Data memo: density, lattice parameter c and volume per atom of crystals of space group P2/m that contain tungsten

Calculations with r2SCAN+rVV10 in VASP gave the density, lattice parameter c and volume per atom shown below for 11 crystals of space group P2/m that contain tungsten.

| crystal | density (g/cm³) | c (Å) | volume per atom (Å³) |
|---|---|---|---|
| TaW3 | 18.9 | 5.277 | 16.1 |
| W3Mo | 17.2 | 5.229 | 15.7 |
| NbW3 | 16.5 | 5.288 | 16.2 |
| TiW3 | 15.9 | 5.195 | 15.7 |
| AlW3 | 15.6 | 5.279 | 15.4 |
| PtWTe4 | 9.3 | 7.075 | 26.4 |
| PtWSe4 | 8.8 | 6.498 | 21.9 |
| ZrWTe4 | 7.9 | 6.833 | 27.7 |
| PtWS4 | 7.3 | 6.195 | 19.2 |
| ZrWSe4 | 7.2 | 6.226 | 22.6 |
| WSnS4 | 5.6 | 6.501 | 21.2 |

Of all entries, PtWTe4 has the largest lattice parameter c (7.075 Å). The smallest belongs to TiW3 (5.195 Å). Crystals with a larger lattice parameter c mostly have a larger volume per atom as well. The tendency does not hold for WSnS4 and ZrWSe4. Although WSnS4 has the larger lattice parameter c, 6.501 Å against 6.226 Å, its volume per atom of 21.2 Å³ is smaller than the 22.6 Å³ of ZrWSe4. The 3 crystals that contain platinum have a mean lattice parameter c of 6.589 Å. The others average 5.729 Å. The lattice parameter c increases steadily down the group in the series PtWS4 6.195 Å, PtWSe4 6.498 Å, PtWTe4 7.075 Å.